Table of lattice parameter a and c-axis Drude plasma energy for crystals of space group P-4m2

Calculated lattice parameter a and c-axis Drude plasma energy are given below for 16 crystals of space group P-4m2. All values were obtained with PBEsol using the unnamed code.

| crystal | a (Å) | c-axis Drude plasma energy (eV) |
|---|---|---|
| MoSiC2 | 3.118 | 4.911 |
| WSiC2 | 3.136 | 5.288 |
| NbSiC2 | 3.192 | 3.807 |
| TaSiC2 | 3.204 | 3.796 |
| VWC2 | 3.232 | 4.832 |
| WGeC2 | 3.237 | 5.183 |
| TiWC2 | 3.290 | 4.021 |
| TaNbC2 | 3.390 | 5.545 |
| ZrTaC2 | 3.462 | 4.492 |
| Zr2CuSb3 | 3.876 | 2.002 |
| Zr2GaSb3 | 3.893 | 1.783 |
| Zr2PdSb3 | 3.914 | 1.599 |
| In2Ni2SnSb | 4.372 | 4.115 |
| In2Cu2SnSb | 4.505 | 6.731 |
| In2Au2SnSb | 4.685 | 6.054 |
| In2Ag2SnSb | 4.707 | 6.490 |

The c-axis Drude plasma energy shows no obvious dependence on the lattice parameter a across the table. The c-axis Drude plasma energy decreases steadily through In2Cu2SnSb 6.731 eV, In2Ag2SnSb 6.490 eV, In2Au2SnSb 6.054 eV, where a single element is exchanged for the next one down the group. Not all of these crystals need be possible to make. Calculations like these do not decide that, and some exist only on paper.